The table lists the calculated density and volume per atom of 10 crystals of space group Cm, obtained with SevenNet-0+D3(BJ) in SevenNet. The mean atomic mass follows from the formula and is not a calculated result.

```json
[
  {"crystal": "SiGeN2O", "density (g/cm³)": 3.768, "mean atomic mass (u)": 29, "volume per atom (Å³)": 12.76},
  {"crystal": "SrHfNb2O8", "density (g/cm³)": 5.810, "mean atomic mass (u)": 48, "volume per atom (Å³)": 13.81},
  {"crystal": "SrCaSnPbO6", "density (g/cm³)": 6.560, "mean atomic mass (u)": 55, "volume per atom (Å³)": 13.91},
  {"crystal": "W2MoS6", "density (g/cm³)": 6.993, "mean atomic mass (u)": 73, "volume per atom (Å³)": 17.31},
  {"crystal": "ZrTi3S8", "density (g/cm³)": 3.450, "mean atomic mass (u)": 41, "volume per atom (Å³)": 19.71},
  {"crystal": "Hf4Se3S5", "density (g/cm³)": 6.876, "mean atomic mass (u)": 93, "volume per atom (Å³)": 22.36},
  {"crystal": "Mg3ZnCd2Se6", "density (g/cm³)": 4.406, "mean atomic mass (u)": 70, "volume per atom (Å³)": 26.29},
  {"crystal": "Cd5PbSe3S3", "density (g/cm³)": 5.423, "mean atomic mass (u)": 92, "volume per atom (Å³)": 28.13},
  {"crystal": "Bi2Te2Se", "density (g/cm³)": 7.804, "mean atomic mass (u)": 150, "volume per atom (Å³)": 32.01},
  {"crystal": "In2Te3", "density (g/cm³)": 5.822, "mean atomic mass (u)": 122, "volume per atom (Å³)": 34.94}
]
```

Among these crystals, In2Te3 has the largest volume per atom, at 34.94 Å³, and SiGeN2O the smallest volume per atom, at 12.76 Å³. Crystals with a larger volume per atom tend to have a higher mean atomic mass.

Compared with SrCaSnPbO6, ZrTi3S8 has the larger volume per atom (19.71 Å³ against 13.91 Å³), yet its mean atomic mass is lower, at 41 u against 55 u. For the 3 crystals that contain oxygen, the mean volume per atom is 13.49 Å³, compared with 25.82 Å³ for the rest.